Calculations with r2SCAN+D4 in VASP 6.6.1 give the minimum direct gap and electron affinity for the 8 sheets that contain antimony in the table below. The atomic positions and cell shapes come from an earlier relaxation with r2SCAN+D3(BJ).

| crystal | form | minimum direct gap (eV) | electron affinity (eV) |
|---|---|---|---|
| InSbS | single layer | 2.166 | 3.39 |
| SbBr3 | 3 layers | 2.997 | 3.91 |
| BiSb5Te9 | single layer | 1.038 | 4.21 |
| BiSbTe3 | 2 layers | 0.730 | 4.32 |
| BiSbTe2Se | single layer | 1.269 | 4.35 |
| Sb4Te3Se3 | 2 layers | 0.552 | 4.52 |
| BiSbTeSe2 | 2 layers | 0.924 | 4.70 |
| Sb2Se3 | 3 layers | 0.377 | 4.88 |

Crystals with a larger electron affinity mostly have a smaller minimum direct gap. SbBr3 and InSbS go against this. Although SbBr3 has the larger electron affinity of the two (3.91 eV and 3.39 eV), its minimum direct gap of 2.997 eV is larger than the 2.166 eV of InSbS.